Computed values of formation energy, effective hole mass and effective electron mass for crystals of space group I-4

For this report, the formation energy, effective hole mass and effective electron mass of 10 crystals of space group I-4 were calculated with r2SCAN using GPAW 26.7.0, and the results are collected in the following table.

| crystal | formation energy (eV/atom) | hole mass (mₑ) | electron mass (mₑ) |
|---|---|---|---|
| NaAl2AgSe4 | -0.9713 | 1.536 | 0.20 |
| Li2HgI4 | -1.0970 | 0.763 | 0.50 |
| InAg2BSe4 | -0.3239 | 0.676 | 0.11 |
| NaGa2AgSe4 | -0.7658 | 0.449 | 0.16 |
| NaIn2AgSe4 | -0.7569 | 0.407 | 0.15 |
| ZnGa2Se4 | -0.7764 | 0.347 | 0.17 |
| AlGaCdTe4 | -0.5312 | 0.336 | 0.56 |
| Be4HgTe5 | -0.4028 | 0.295 | 1.39 |
| AlTlCdTe4 | -0.4325 | 0.251 | 0.37 |
| MgCdSi2As4 | -0.3167 | 0.250 | 0.23 |

At 1.536 mₑ, the effective hole mass of NaAl2AgSe4 is the largest in the table, whereas MgCdSi2As4 has the smallest effective hole mass, with 0.250 mₑ. In most cases, the crystals with a higher formation energy are the ones whose effective hole mass is smaller, so the two properties tend to change in opposite directions. One exception can be seen when comparing InAg2BSe4 with ZnGa2Se4. Although InAg2BSe4 has the higher formation energy (-0.3239 eV/atom against -0.7764 eV/atom), its effective hole mass of 0.676 mₑ is larger than that of ZnGa2Se4, which is 0.347 mₑ. For the series NaAl2AgSe4 1.536 mₑ, NaGa2AgSe4 0.449 mₑ, NaIn2AgSe4 0.407 mₑ, in which a single element moves down its group of the periodic table, each step brings a decrease in effective hole mass. Taking only the 4 crystals that contain silver, the mean effective hole mass is 0.767 mₑ, while for the remaining crystals it is 0.374 mₑ.